Table of change in volume per atom, density of states near the Fermi level and distance to the site's neighbours for point defects in crystals that contain copper

This table covers 6 point defects in crystals that contain copper. Their change in volume per atom, density of states near the Fermi level and distance to the site's neighbours were obtained from calculations with PBEsol in the unnamed code.

```
crystal,crystal structure,defect,change in volume (%),DOS within 0.4 eV of the Fermi level (states/eV per atom),mean distance to neighbours (Å)
CuAsS,Pnma,"Cl-doped, cell of 24 atoms",1.7,0.205,2.5091
GaCuTe2,R3m,"Mg-doped, cell of 28 atoms",2.9,0.209,2.7622
ZnAlCu12Bi2,P-6m2,16.7% Pb,-0.5,0.298,2.7083
Cu,fcc,6.25% Be,-1.5,0.302,2.4797
SrCuO2,P4/mmm,"N-doped, cell of 32 atoms",0.5,0.336,1.8719
Hf2Cu,I4/mmm,"10% Zr, −0.8% biaxial strain in the (001) plane",0.2,0.605,2.9990
```

No consistent trend connects the change in volume per atom with the distance to the site's neighbours in this table. The distance to the site's neighbours is largest for Hf2Cu with 10% Zr, with 2.9990 Å, and smallest for N-doped SrCuO2, with 1.8719 Å.